Worked example: electron affinity, ionisation energy and minimum direct gap of films with (10-10) faces

We start from 16 films with (10-10) faces. For each of them the table gives the electron affinity, ionisation energy and minimum direct gap, calculated at the PBEsol level with SIESTA.

| crystal | crystal structure | film | electron affinity (eV) | ionisation energy (eV) | minimum direct gap (eV) |
|---|---|---|---|---|---|
| AlP(10-10) | wurtzite | 16.8 Å | 3.9 | 5.58 | 1.821 |
| CdTe(10-10) | wurtzite | 11.9 Å | 3.9 | 5.32 | 1.398 |
| InAs(10-10) | wurtzite | 11.2 Å | 4.1 | 4.84 | 0.714 |
| Sr2MgH5Br(10-10) | – | 9 Å, Br at the surface | 2.4 | 4.36 | 1.950 |
| ZnO(10-10) | wurtzite | 11.2 Å | 4.6 | 5.75 | 1.106 |
| ZnTe(10-10) | – | 11 Å, Te at the surface | 3.3 | 5.20 | 1.856 |
| GaIn3N4(10-10) | – | 12 Å, Ga at the surface | 5.0 | 5.43 | 0.440 |
| Ge(10-10) | P6_3/mmc | 6.9 Å, H-capped | 3.3 | 4.37 | 1.135 |
| Rb2LiRhCl6(10-10) | P-3m1 | 11.9 Å | 3.4 | 5.01 | 1.669 |
| Sn(10-10) | P6_3/mmc | 12.0 Å, H-capped | 4.2 | 4.41 | 0.178 |
| KMgSb(10-10) | P6_3mc | 8.3 Å | 1.5 | 2.36 | 0.854 |
| K2Sn2AsP(10-10) | – | 7 Å, P at the surface | 2.5 | 2.88 | 0.601 |
| SnPb2Te2Se(10-10) | P-3m1 | 11.5 Å | 4.0 | 4.29 | 0.406 |
| Sr2MgH5Cl(10-10) | – | 9 Å, Cl at the surface | 1.8 | 3.83 | 2.050 |
| InN(10-10) | wurtzite | 12.4 Å | 4.9 | 5.25 | 0.342 |
| BaCl2(10-10) | P-62m | 6.9 Å | 1.8 | 7.21 | 5.422 |

Crystals with a larger minimum direct gap mostly have a smaller electron affinity, although this is a tendency rather than a strict rule. ZnTe(10-10) and KMgSb(10-10) go against this. The minimum direct gap is larger for ZnTe(10-10) (1.856 eV) than for KMgSb(10-10) (0.854 eV), whereas the electron affinity of ZnTe(10-10), 3.3 eV, is larger than that of KMgSb(10-10), 1.5 eV. The electron affinity is largest for GaIn3N4(10-10), at 5.0 eV, and smallest for KMgSb(10-10), at 1.5 eV.